Calculated distance to the site's neighbours and density of states near the Fermi level of indium-doped crystals

For each of 11 indium-doped crystals, we calculated the distance to the site's neighbours and density of states near the Fermi level with LDA, using CP2K, and the results are collected in the table below.

| crystal | crystal structure | defect | mean distance to neighbours (Å) | DOS within 0.4 eV of the Fermi level (states/eV per atom) |
|---|---|---|---|---|
| Al2Ga4As3N3 | P3m1 | In-doped, cell of 36 atoms | 2.27 | 0.10 |
| Si5Sn | P-3m1 | In-doped, cell of 36 atoms | 2.61 | 0.12 |
| GeSn | P3m1 | In-doped, cell of 24 atoms | 2.71 | 0.12 |
| SiGe3Sn2 | P3m1 | In-doped, cell of 24 atoms | 2.55 | 0.14 |
| Ge2Sn | P3m1 | In-doped, cell of 24 atoms | 2.59 | 0.14 |
| Si3GeSnC3 | P3m1 | In-doped, cell of 32 atoms | 2.63 | 0.15 |
| Ge4SnC | P3m1 | In-doped, cell of 24 atoms | 2.54 | 0.16 |
| AlCuSe2 | Amm2 | In-doped, cell of 36 atoms | 2.74 | 0.19 |
| CdSnSe2 | P4/mmm | In-doped, cell of 32 atoms | 2.94 | 0.20 |
| MoSnSe4 | P-6m2 | In-doped, cell of 24 atoms | 2.68 | 0.27 |
| NiSnSb2 | R3m | In-doped, cell of 28 atoms | 2.98 | 0.46 |

At one end of the range is In-doped NiSnSb2, whose distance to the site's neighbours is largest in the table at 2.98 Å, and at the other end is In-doped Al2Ga4As3N3, whose distance to the site's neighbours is smallest, at 2.27 Å. A higher density of states near the Fermi level and a larger distance to the site's neighbours tend to go together in these crystals, even if not every crystal fits the pattern. Not every pair follows this pattern. Compare In-doped Ge4SnC and In-doped GeSn: In-doped Ge4SnC has the higher density of states near the Fermi level, 0.16 states/eV per atom to 0.12 states/eV per atom, and still its distance to the site's neighbours, 2.54 Å, is smaller than the 2.71 Å of In-doped GeSn. It helps to split the table in two. Of the crystals, 3 contain selenium, and their mean distance to the site's neighbours is 2.79 Å, whereas the other crystals have a mean of 2.61 Å.